Calculated formation energy and volume per atom of crystals of space group Pnma

Calculations with PBE in VASP provide the formation energy and volume per atom of the 11 crystals of space group Pnma shown in the table below. The column of mean atomic mass is obtained from the formula of each crystal rather than from the calculations.

<table>
<tr><th>crystal</th><th>formation energy (eV/atom)</th><th>mean atomic mass (u)</th><th>volume per atom (Å³)</th></tr>
<tr><td>PrTl4CoRh</td><td>0.004</td><td>160.04</td><td>22.73</td></tr>
<tr><td>PrFe5Sn</td><td>-0.040</td><td>76.98</td><td>15.86</td></tr>
<tr><td>HoGaFe</td><td>-0.317</td><td>96.83</td><td>18.41</td></tr>
<tr><td>CoMoSi</td><td>-0.486</td><td>60.99</td><td>12.63</td></tr>
<tr><td>TbCo2Si</td><td>-0.501</td><td>76.22</td><td>14.98</td></tr>
<tr><td>LuFeGe</td><td>-0.516</td><td>101.15</td><td>17.15</td></tr>
<tr><td>FeCoP</td><td>-0.564</td><td>48.58</td><td>10.86</td></tr>
<tr><td>TbAl3Ni</td><td>-0.594</td><td>59.71</td><td>17.62</td></tr>
<tr><td>PrVP</td><td>-0.773</td><td>74.28</td><td>19.73</td></tr>
<tr><td>Tb3NiGe2</td><td>-0.789</td><td>113.46</td><td>22.61</td></tr>
<tr><td>TiVP</td><td>-1.090</td><td>43.26</td><td>13.60</td></tr>
</table>

In general, the volume per atom increases with the mean atomic mass, although the correspondence is not strict. TbCo2Si departs from this trend. Its mean atomic mass is higher than that of TbAl3Ni (76.22 u against 59.71 u), yet its volume per atom is smaller (14.98 Å³ against 17.62 Å³).